### Calculated maximum atomic spin moment and maximum gap near the Fermi level of point defects in crystals that contain potassium

Calculations with PBEsol in SIESTA were carried out for 7 point defects in crystals that contain potassium, and the resulting maximum atomic spin moment and maximum gap near the Fermi level are tabulated below. All structures used here had been relaxed beforehand, with PBE.

<table>
<tr><th>crystal</th><th>crystal structure</th><th>defect</th><th>max. spin moment of an atom (μB)</th><th>max. gap near the Fermi level (eV)</th></tr>
<tr><td>KBe2BO3F2</td><td>R32</td><td>K vacancy, cell of 35 atoms</td><td>0.107</td><td>6.47</td></tr>
<tr><td>KCl</td><td>rock salt</td><td>K vacancy, cell of 31 atoms</td><td>0.113</td><td>5.15</td></tr>
<tr><td>K6Si2O7</td><td>P2_1/c</td><td>K vacancy (site 1 of 3), cell of 29 atoms</td><td>0.116</td><td>3.55</td></tr>
<tr><td>KInBr2</td><td>P-3m1</td><td>Br interstitial, cell of 37 atoms</td><td>0.122</td><td>2.32</td></tr>
<tr><td>KCrP2S7</td><td>C2</td><td>S vacancy (site 4 of 4), cell of 32 atoms</td><td>2.852</td><td>1.00</td></tr>
<tr><td>K2GeAs2</td><td>Ibam</td><td>Sn-doped, cell of 30 atoms</td><td>0.534</td><td>0.36</td></tr>
<tr><td>K2PdC2</td><td>P-3m1</td><td>H interstitial, cell of 31 atoms</td><td>0.358</td><td>0.32</td></tr>
</table>

At one end of the range lies the K vacancy in KBe2BO3F2, whose maximum gap near the Fermi level of 6.47 eV is the largest in the table. At the other end lies the H interstitial in K2PdC2, with 0.32 eV. A tendency can be seen in the table: where the maximum atomic spin moment is larger, the maximum gap near the Fermi level is usually smaller. The trend does not hold for the S vacancy in KCrP2S7 and the H interstitial in K2PdC2: although the S vacancy in KCrP2S7 has the larger maximum atomic spin moment of the two (2.852 μB against 0.358 μB), its maximum gap near the Fermi level of 1.00 eV is larger than the 0.32 eV of the H interstitial in K2PdC2.